### Computed Young's modulus, effective hole mass and longitudinal speed of sound for a set of crystals of four elements

Listed below are the Young's modulus, effective hole mass and longitudinal speed of sound of 9 crystals of four elements, each computed at the PBEsol level with the unnamed code.

```json
[
  {"crystal": "MgCd2HgTe4 (I-4)", "Young's modulus (GPa)": 36, "hole mass (mₑ)": 0.16, "longitudinal speed of sound (km/s)": 3.1},
  {"crystal": "Mg2ZnCdTe4 (Pm)", "Young's modulus (GPa)": 37, "hole mass (mₑ)": 0.36, "longitudinal speed of sound (km/s)": 3.5},
  {"crystal": "Ba2Na3SrP3 (Amm2)", "Young's modulus (GPa)": 63, "hole mass (mₑ)": 0.32, "longitudinal speed of sound (km/s)": 4.5},
  {"crystal": "Mg2SiGeAs4 (I-4)", "Young's modulus (GPa)": 68, "hole mass (mₑ)": 0.20, "longitudinal speed of sound (km/s)": 4.9},
  {"crystal": "Ga2BSbAs2 (P3m1)", "Young's modulus (GPa)": 128, "hole mass (mₑ)": 0.13, "longitudinal speed of sound (km/s)": 5.2},
  {"crystal": "Mg8TeSe4S3 (R-3m)", "Young's modulus (GPa)": 110, "hole mass (mₑ)": 0.36, "longitudinal speed of sound (km/s)": 5.7},
  {"crystal": "Li3AlGa2O6 (C2/m)", "Young's modulus (GPa)": 217, "hole mass (mₑ)": 1.54, "longitudinal speed of sound (km/s)": 7.5},
  {"crystal": "Y3Sc2GaN6 (C2/m)", "Young's modulus (GPa)": 270, "hole mass (mₑ)": 0.42, "longitudinal speed of sound (km/s)": 7.6},
  {"crystal": "Sc4AlGaN6 (C2/m)", "Young's modulus (GPa)": 352, "hole mass (mₑ)": 0.43, "longitudinal speed of sound (km/s)": 9.2}
]
```

With 1.54 mₑ, Li3AlGa2O6 showed the largest effective hole mass of all entries. At the other end, the effective hole mass of Ga2BSbAs2 was 0.13 mₑ. The effective hole mass tended to be larger where the longitudinal speed of sound was higher, with some exceptions. Compared with Mg2ZnCdTe4, Ga2BSbAs2 had a higher longitudinal speed of sound (5.2 km/s against 3.5 km/s) but a smaller effective hole mass (0.13 mₑ against 0.36 mₑ), contrary to the trend. The crystals Li3AlGa2O6 and Y3Sc2GaN6 had nearly the same longitudinal speed of sound (7.5 km/s and 7.6 km/s) but clearly different values of effective hole mass (1.54 mₑ and 0.42 mₑ).